Results for point defects in crystals that contain tungsten: change in volume per atom and substitution energy

The following 18 point defects in crystals that contain tungsten were calculated with PET-OMat-S+D3(BJ) in UPET, and the table gives their change in volume per atom and substitution energy.

```
crystal,crystal structure,defect,change in volume (%),substitution energy (eV)
W4Te3S5,P3m1,"Ta-doped, cell of 36 atoms",0.169,-1.15
W3MoS8,Pmm2,"Nb-doped, cell of 24 atoms",0.685,-0.79
WMo3Se4S4,P3m1,"Ta-doped, cell of 36 atoms",0.392,-0.21
W4TeS7,P3m1,"Mo-doped, cell of 36 atoms",-0.032,-0.17
WMoSe3S,P3m1,"V-doped, cell of 24 atoms",-0.769,-0.16
WMoSe4,P-6m2,"Cr-doped, cell of 24 atoms",-0.844,0.65
WMo3Se6S2,Cm,"Cr-doped, cell of 24 atoms",-0.911,0.70
WMo3S8,Pmm2,"Cr-doped, cell of 24 atoms",-1.457,0.71
W2TeSe3,P3m1,"Sb-doped, cell of 24 atoms",-0.301,0.72
WMo2Se3S3,Cm,"As-doped, cell of 27 atoms",-0.586,1.01
WMoSeS3,P3m1,"As-doped, cell of 36 atoms",-0.338,1.10
W2Se3S,P3m1,"Br-doped, cell of 24 atoms",1.429,1.29
W3MoSe2S6,Pm,"P-doped, cell of 24 atoms",-0.833,1.43
W2Mo2SeS7,Cm,"P-doped, cell of 24 atoms",-0.307,1.49
WMoTe2S2,Cm,"Al-doped, cell of 36 atoms",0.375,1.85
WSeS,P-6m2,"Bi-doped, cell of 36 atoms",1.904,2.47
WMoS4,P-6m2,"Fe-doped, +2% biaxial strain in the (0001) plane, cell of 24 atoms",-0.922,2.50
WMo3TeS7,P3m1,"Sb-doped, cell of 36 atoms",1.822,4.01
```

The change in volume per atom ranges from -1.457 % for Cr-doped WMo3S8 to 1.904 % for Bi-doped WSeS. The substitution energy and the change in volume per atom show no consistent trend with respect to each other here.

With almost equal substitution energies, 2.47 eV for Bi-doped WSeS and 2.50 eV for Fe-doped WMoS4, the two crystals differ clearly in change in volume per atom, at 1.904 % and -0.922 %. A mean change in volume per atom of -0.284 % is found for the 13 crystals that contain molybdenum, and one of 0.634 % for the rest. The defects carry no charge, and the atoms added or removed are exchanged with the pure elements.